Numerical experiment: elastic constant C11 and shear modulus of crystals of three elements

Recorded below are the elastic constant C11 and shear modulus of 15 crystals of three elements. Every value was calculated with PET-OMat-S using UPET.

| crystal | structure | C11 (GPa) | shear modulus (GPa) |
|---|---|---|---|
| CuAuSn2 | P3m1 | 94 | 24 |
| MgCuSn | half-Heusler | 106 | 30 |
| NiMoGe4 | R-3m | 139 | 32 |
| Al6Co2Ni | P-3m1 | 169 | 43 |
| AlBP2 | P3m1 | 180 | 75 |
| HfAlPd6 | P4/mmm | 227 | 67 |
| In2CN | R-3m | 242 | 74 |
| TiNi2O4 | spinel | 261 | 75 |
| TaCrN2 | P3m1 | 269 | 43 |
| HfTaC2 | P-4m2 | 280 | 61 |
| WGeC2 | P3m1 | 285 | 68 |
| WSiGe | I4mm | 328 | 139 |
| Co3Ni4Cu | P4mm | 334 | 87 |
| Cr3Ga2Mo3 | R32 | 342 | 98 |
| Ti2Nb4C3 | P-3m1 | 352 | 61 |

On the whole, the elastic constant C11 is higher where the shear modulus is higher. AlBP2 and HfTaC2 do not fit the pattern. With 75 GPa, AlBP2 has a higher shear modulus than HfTaC2 with 61 GPa, yet the elastic constant C11 of AlBP2 (180 GPa) is lower than that of HfTaC2 (280 GPa). The highest shear modulus belongs to WSiGe (139 GPa) and the lowest to CuAuSn2 (24 GPa).